### Crystals that contain iron: maximum atomic spin moment, density of states near the Fermi level and degree of spin polarisation near the Fermi level

The table lists 10 crystals that contain iron together with their maximum atomic spin moment, density of states near the Fermi level and degree of spin polarisation near the Fermi level, calculated with PBE in GPAW 26.7.0. Before these calculations, the structures were relaxed with PBEsol. Unlike the other columns, the mean atomic mass is obtained from the formula and not from calculation.

```
crystal	structure	mean atomic mass (u)	max. spin moment of an atom (μB)	DOS within 0.2 eV of the Fermi level (states/eV per atom)	degree of spin polarisation (%)
VFeB8	P2/m	19	0.3	0.26	28.67
FeWMoB2	Cmmm	71	1.5	0.50	33.24
Fe3PdPt	P4mm	94	2.9	0.72	32.24
FeB	Cmcm	33	1.2	0.78	50.98
LiTlFe2	P6_3/mmc	81	2.4	0.83	50.10
Fe2CoNi	I-4m2	57	2.5	0.85	43.29
FeCoNi2B2	Fmm2	42	1.8	0.93	36.00
MnFeCoNi	Pmm2	57	2.1	1.15	34.54
Fe4N	P-43m	47	1.8	1.18	58.64
Fe3Ni	Cu3Au type	57	1.9	1.36	15.26
```

The largest maximum atomic spin moment in the table belongs to Fe3PdPt, with 2.9 μB, and the smallest to VFeB8, with 0.3 μB. A larger maximum atomic spin moment goes, as a rule, with a higher mean atomic mass.

A counterexample is provided by Fe2CoNi and FeWMoB2. The maximum atomic spin moment is 2.5 μB for Fe2CoNi and 1.5 μB for FeWMoB2, so that of Fe2CoNi is larger. The mean atomic mass is 57 u for Fe2CoNi and 71 u for FeWMoB2, so that of Fe2CoNi is lower. Of the crystals listed, 4 contain boron. Their mean maximum atomic spin moment is 1.2 μB, while that of the others is 2.3 μB.